# Survey of crystals of space group I4/mmm that contain selenium: band gap and formation energy

The table lists the band gap and formation energy of 15 crystals of space group I4/mmm that contain selenium, all calculated with r2SCAN in GPAW.

```
crystal,band gap (eV),formation energy (eV/atom)
BaCu2Se2,0.64,-1.0155
NaAgSe,1.89,-0.6516
SnPb2TeSe2,0.00,-0.5172
GeSn3Se4,0.00,-0.3144
AgTeSe2,0.00,0.0094
Pb8Te4Se3S,0.33,-0.5415
GaSe,0.00,-0.4464
Bi2SeO2,0.83,-1.0343
CdPb3Se2S2,0.29,-0.6429
AgTe2Se,0.00,-0.0110
V2Se5,0.00,-0.2440
Nb2Se5,0.00,-0.3991
TlAg2Se2,0.00,-0.1782
Cd3PbSe2S2,0.00,-0.6530
MgPb2SeS2,1.39,-0.9270
```

The formation energy ranges from -1.0343 eV/atom for Bi2SeO2 to 0.0094 eV/atom for AgTeSe2. The band gap and the formation energy tend to move in opposite directions: a larger band gap usually comes with a lower formation energy. The tendency does not hold for NaAgSe and BaCu2Se2. The band gap of NaAgSe is larger (1.89 eV against 0.64 eV), but its formation energy is higher (-0.6516 eV/atom against -1.0155 eV/atom). A mean formation energy of -0.2078 eV/atom holds for the 4 crystals that contain silver, against -0.6123 eV/atom for the rest.